# How crystals of two elements compare in Debye temperature, elastic constant C44, Poisson's ratio and band gap

Each of the 11 crystals of two elements in this table comes with its Debye temperature, elastic constant C44, Poisson's ratio and band gap, as calculated with HSE06 in VASP.

| crystal | structure | elastic Debye temperature (K) | C44 (GPa) | Poisson's ratio | band gap (eV) |
|---|---|---|---|---|---|
| SiC | P6_3mc | 1190.43 | 172.3 | 0.16 | 3.175 |
| SiGe | P6_3mc | 480.19 | 54.4 | 0.20 | 1.201 |
| SiSn | P6_3mc | 343.08 | 37.1 | 0.23 | 1.034 |
| SnO2 | I-42d | 179.56 | 8.0 | 0.29 | 4.116 |
| MgS | wurtzite | 376.68 | 20.1 | 0.34 | 4.530 |
| Y2O3 | P-3m1 | 420.38 | 87.2 | 0.35 | 5.768 |
| ZnO | wurtzite | 421.38 | 42.4 | 0.35 | 2.473 |
| CdSe | wurtzite | 187.00 | 14.0 | 0.36 | 1.566 |
| Bi2O3 | P-3m1 | 225.82 | 41.6 | 0.40 | 2.023 |
| Au2Se | Pn-3m | 80.40 | 6.0 | 0.46 | 2.737 |
| Ag2Se | Pn-3m | 50.81 | 1.5 | 0.48 | 2.419 |

Crystals with a higher elastic constant C44 tend to have a higher Debye temperature as well, though not in every case. Bi2O3 and MgS go against this trend. Bi2O3 has the higher elastic constant C44 (41.6 GPa against 20.1 GPa), yet its Debye temperature is lower, at 225.82 K against 376.68 K. SiC has the highest Debye temperature in the table, at 1190.43 K, and Ag2Se the lowest, at 50.81 K. Split the table in two. The 3 crystals that contain silicon average 671.23 K in Debye temperature, the others 242.75 K.